Table of density and volume per atom for crystals of space group Pm-3m

Calculations with r2SCAN in the unnamed plane-wave code gave the density and volume per atom of the 17 crystals of space group Pm-3m listed here. Mean atomic masses were taken from the composition given by each formula and were not part of the calculated results.

| crystal | mean atomic mass (u) | density (g/cm³) | volume per atom (Å³) |
|---|---|---|---|
| B | 10.8 | 2.7 | 6.70 |
| Mg | 24.3 | 1.5 | 26.83 |
| Al | 27.0 | 2.3 | 19.85 |
| Si | 28.1 | 2.9 | 16.12 |
| LaB6 | 29.1 | 4.7 | 10.23 |
| K3OF | 30.5 | 2.0 | 25.86 |
| P | 31.0 | 3.6 | 14.46 |
| Co | 58.9 | 7.8 | 12.59 |
| Ga | 69.7 | 6.1 | 19.05 |
| Y | 88.9 | 4.3 | 34.46 |
| La3ScAs4 | 95.2 | 5.7 | 27.84 |
| Rh | 102.9 | 10.8 | 15.86 |
| Ag | 107.9 | 9.0 | 20.01 |
| Hf | 178.5 | 12.2 | 24.39 |
| Ta | 180.9 | 14.8 | 20.35 |
| Re | 186.2 | 18.4 | 16.82 |
| Os | 190.2 | 19.3 | 16.37 |

A higher density mostly went together with a higher mean atomic mass. The tendency did not hold for B and K3OF. With a higher density (2.7 g/cm³ against 2.0 g/cm³), B nevertheless had the lower mean atomic mass of the two (10.8 u against 30.5 u). The volume per atom was 25.86 Å³ for K3OF and 6.70 Å³ for B. This difference accounted for K3OF being the less dense crystal despite its heavier atoms. LaB6 and P likewise did not follow the tendency: with 4.7 g/cm³ against 3.6 g/cm³, LaB6 had the higher density, while its mean atomic mass was lower, at 29.1 u against 31.0 u for P. P was the less dense of the two even though its atoms were heavier than those of LaB6. The reason was that they took up more room, with a volume per atom of 14.46 Å³ against 10.23 Å³. Os showed the highest density in the table (19.3 g/cm³), while the lowest density, 1.5 g/cm³, was found for Mg.